A comparison of mean nearest-neighbour distance, minimum optical phonon frequency and maximum zone-centre phonon frequency without LO shift across crystals of two elements

For 14 crystals of two elements, the mean nearest-neighbour distance, minimum optical phonon frequency and maximum zone-centre phonon frequency without LO shift were calculated with PET-OMat-S using UPET, and the results are gathered in the following table.

| crystal | mean nearest-neighbour distance (Å) | min. optical phonon at Γ (cm⁻¹) | max. phonon at Γ, no LO shift (cm⁻¹) |
|---|---|---|---|
| CrCo2 (I4/mmm) | 2.46 | 180 | 275 |
| SnC7 (P3m1) | 1.65 | 68 | 1194 |
| Na3P (P6_3/mmc) | 2.89 | 84 | 226 |
| WMo3 (Fm-3m) | 2.74 | 166 | 223 |
| InP (wurtzite) | 2.58 | 53 | 312 |
| Ga2In3 (I4/mmm) | 3.08 | 33 | 115 |
| MgZn2 (cubic Laves) | 2.76 | 73 | 261 |
| Hf6C5 (C2/m) | 2.24 | 135 | 672 |
| Mn5Ga3 (P6_3/mcm) | 2.50 | 50 | 316 |
| Cr2Te3 (R-3) | 2.73 | 77 | 221 |
| Ir3Ru4 (R-3m) | 2.69 | 64 | 231 |
| SrRh2 (cubic Laves) | 2.90 | 67 | 200 |
| CaSi2 (R-3m) | 2.65 | 155 | 410 |
| Ti3Sn (Cu3Au type) | 2.94 | 141 | 231 |

Of all the crystals listed, Ga2In3 shows the largest mean nearest-neighbour distance (3.08 Å), while the smallest mean nearest-neighbour distance belongs to SnC7 (1.65 Å). On the whole, crystals with a higher maximum zone-centre phonon frequency without LO shift tend to have a smaller mean nearest-neighbour distance, although the tendency is not without exceptions. Ti3Sn runs against this tendency: its maximum zone-centre phonon frequency without LO shift of 231 cm⁻¹ is higher than that of Cr2Te3 (221 cm⁻¹), yet its mean nearest-neighbour distance, 2.94 Å, is larger than the 2.73 Å found for Cr2Te3.